### Calculated minimum direct gaps of crystals of space group Cmmm that contain oxygen

Calculations with LAK in VASP supplied the minimum direct gaps of the 10 crystals of space group Cmmm that contain oxygen shown in the table. The crystal structures were relaxed beforehand with PBE. The mean atomic mass is not a calculated result but follows directly from the chemical formula.

```
crystal,mean atomic mass (u),minimum direct gap (eV)
La2Al3BiO9,47.45,4.117
Ta2O5,63.13,3.454
YNbO4,40.97,2.918
LaNbO4,49.30,2.870
ScNbO4,33.64,2.700
Ba2SrTi3O9,43.32,2.516
Si3PbO8,34.95,2.269
ZrGeO4,37.98,2.095
NbAl3O7,25.99,2.063
VAlO4,23.65,0.568
```

La2Al3BiO9 shows the largest minimum direct gap in the table (4.117 eV), while VAlO4 shows the smallest minimum direct gap (0.568 eV). In most pairs of crystals, the one whose mean atomic mass is higher also has the larger minimum direct gap.

ZrGeO4 has a higher mean atomic mass than ScNbO4 (37.98 u against 33.64 u), yet its minimum direct gap is smaller, at 2.095 eV against 2.700 eV. Moving down the group in the series ScNbO4 2.700 eV, YNbO4 2.918 eV, LaNbO4 2.870 eV alters the minimum direct gap without a consistent rise or fall.